### Density, mean nearest-neighbour distance and band gap calculated for crystals of space group P2_1/c

We consider 10 crystals of space group P2_1/c. Their density, mean nearest-neighbour distance and band gap were calculated at the PBEsol level with GPAW and are listed in the table.

```
crystal    density (g/cm³)  mean nearest-neighbour distance (Å)  band gap (eV)
Sn2P2O7              4.079                                 1.65          3.206
SrMgO4               4.088                                 1.73          2.711
BaSnS2               4.713                                 2.69          1.623
PbS2O5               4.927                                 1.66          3.581
CaMgTe4              5.072                                 2.85          1.372
Al9Pt2               5.840                                 2.56          0.000
Sr2TaBiO6            7.456                                 2.14          0.000
IrRuO4              10.500                                 1.97          0.000
Pt2SiGe             13.081                                 2.44          0.000
WMoC                13.192                                 2.09          0.000
```

The values of the density span a range between Sn2P2O7, at 4.079 g/cm³, and WMoC, at 13.192 g/cm³. The band gap and the density broadly move in opposite directions: a larger band gap usually goes with a lower density. An example that departs from the trend is PbS2O5. Its band gap of 3.581 eV lies above the 2.711 eV of SrMgO4, yet its density is higher: 4.927 g/cm³ against 4.088 g/cm³.

The band gaps obtained with PBEsol are, as a rule, smaller than measured band gaps.